Calculated Debye temperature, mean nearest-neighbour distance and bulk modulus of crystals that contain titanium

Below are the Debye temperature, mean nearest-neighbour distance and bulk modulus of 14 crystals that contain titanium. The values come from MACE-MPA-0 calculations done in MACE 0.3.16, not from measurement.

| crystal | elastic Debye temperature (K) | mean nearest-neighbour distance (Å) | bulk modulus (GPa) |
|---|---|---|---|
| Hf2TiSi3O12 (P2) | 325 | 1.697 | 63.5 |
| HfTiAlCuO6 (R3) | 483 | 1.939 | 172.2 |
| MgTi4MnO8 (F-43m) | 422 | 2.018 | 157.3 |
| KZrTiBiO6 (Cm) | 321 | 2.032 | 61.6 |
| LiTiSnSbO6 (R3) | 384 | 2.039 | 88.7 |
| BaSr2Ti3O9 (P3m1) | 477 | 2.054 | 121.0 |
| TiCr2Mo3N6 (P-31m) | 791 | 2.103 | 409.9 |
| ZrHfTiN3 (P-3m1) | 579 | 2.212 | 261.9 |
| TiS (I4_1md) | 572 | 2.479 | 165.0 |
| ZrHfTi2Si8 (Cm) | 582 | 2.534 | 144.8 |
| TiCo3Pt3Mo (P-4m2) | 403 | 2.645 | 241.5 |
| Ti2CuRu (P4/mmm) | 373 | 2.656 | 143.7 |
| MgTiPd2 (P4/mmm) | 255 | 2.741 | 84.5 |
| Ti2GaCu (I4/mmm) | 367 | 2.766 | 108.7 |

As a rule, the Debye temperature tends to be higher where the bulk modulus is higher. An example that does not fit is TiCo3Pt3Mo, whose bulk modulus (241.5 GPa) is higher than that of ZrHfTi2Si8 (144.8 GPa), although its Debye temperature (403 K) is lower than that of ZrHfTi2Si8 (582 K).